### Crystals of space group Cm that contain selenium, computed band gaps

For 7 crystals of space group Cm that contain selenium, band gaps were computed. The method was LDA, and the program was VASP 6.6.1. The table shows the results. Before these calculations, the structures had been relaxed with r2SCAN+rVV10. No calculation is needed for the mean atomic mass. The formula gives it.

\begin{tabular}{lrr}
\hline
crystal & band gap (eV) & mean atomic mass (u) \\
\hline
W4TeSe7 & 0.92 & 117.98 \\
W2Mo2TeSe7 & 0.85 & 103.33 \\
Ge4TeSe2S & 0.82 & 76.02 \\
PtSn2Se3S3 & 0.82 & 85.07 \\
W2Te3Se & 0.81 & 138.24 \\
BiSb5Te6Se3 & 0.00 & 121.35 \\
NbMoSe4 & 0.00 & 84.12 \\
\hline
\end{tabular}

Compare PtSn2Se3S3 and NbMoSe4. The mean atomic mass is 85.07 u and 84.12 u, nearly equal. The band gap is 0.82 eV and 0.00 eV, clearly different. The band gap varies without clear relation to the mean atomic mass.